Calculated volume per atom and formation energy of crystals of four elements

The table lists the volume per atom and formation energy of 11 crystals of four elements. All values were calculated with PBE in Quantum ESPRESSO.

| crystal | structure | volume per atom (Å³) | formation energy (eV/atom) |
|---|---|---|---|
| ZrTiPt2Si4 | Pm | 15.305 | -0.626 |
| Y4Br3ClO4 | I4mm | 22.385 | -3.015 |
| SrCaFe2O4 | I4/mmm | 12.796 | -1.956 |
| KLiTa2O6 | R3m | 12.883 | -2.639 |
| ScZrRu6C2 | P4/mmm | 13.622 | -0.337 |
| SrTi2PbO6 | P4/mmm | 12.347 | -2.704 |
| TaNbGaCo3 | P-6m2 | 13.232 | -0.248 |
| ScGaIn2N4 | P3m1 | 14.632 | -0.430 |
| Al2GaB2N5 | R3m | 9.010 | -0.774 |
| Be2GaN2Cl | P-6m2 | 10.126 | -0.418 |
| TaNbWC3 | I4mm | 10.981 | -0.358 |

The highest formation energy in the table belongs to TaNbGaCo3 (-0.248 eV/atom). The lowest formation energy belongs to Y4Br3ClO4 (-3.015 eV/atom). In this table, formation energy and volume per atom show no clear relation. For the 4 crystals that contain oxygen, the formation energy averages -2.579 eV/atom. The remaining crystals average -0.456 eV/atom. Volumes from PBE tend to be slightly too large, so densities come out slightly too low.